All substitution energy, distance to the site's neighbours and change in volume per atom values for the 8 zirconium-doped crystals below were calculated in MACE at the MACE-MPA-0 level.

| crystal | crystal structure | defect | substitution energy (eV) | mean distance to neighbours (Å) | change in volume (%) |
|---|---|---|---|---|---|
| Hf4CN2 | I-4m2 | Zr-doped, cell of 35 atoms | 0.1 | 2.3195 | 0.264 |
| Ti2Cu | I4/mmm | Zr-doped, cell of 27 atoms | 0.2 | 2.8714 | 1.347 |
| Hf2SiGeO8 | I-4 | Zr-doped, cell of 24 atoms | 0.5 | 2.2365 | 0.803 |
| AlN | rock salt | Zr-doped, cell of 54 atoms | 1.7 | 2.1391 | 2.770 |
| TiCrAlC | P6_3mc | Zr-doped, cell of 32 atoms | 0.9 | 2.2298 | 1.603 |
| YAl2 | cubic Laves | Zr-doped, cell of 24 atoms | 0.2 | 3.2474 | −2.117 |
| TaNbCN | R3m | Zr-doped, cell of 28 atoms | −1.4 | 2.2885 | 0.801 |
| TiZn2O4 | P4_322 | Zr-doped, cell of 28 atoms | −0.4 | 2.1145 | 2.509 |

The change in volume per atom is largest for Zr-doped AlN, at 2.770 %, and smallest for Zr-doped YAl2, at −2.117 %. In general, a larger distance to the site's neighbours goes along with a smaller change in volume per atom in this set. The tendency does not hold for every pair. Zr-doped Ti2Cu has the larger distance to the site's neighbours (2.8714 Å against 2.2885 Å for Zr-doped TaNbCN), yet its change in volume per atom of 1.347 % is larger than that of Zr-doped TaNbCN, at 0.801 %. Taken separately, the 3 crystals that contain titanium average 1.820 % in change in volume per atom, and the rest average 0.504 %.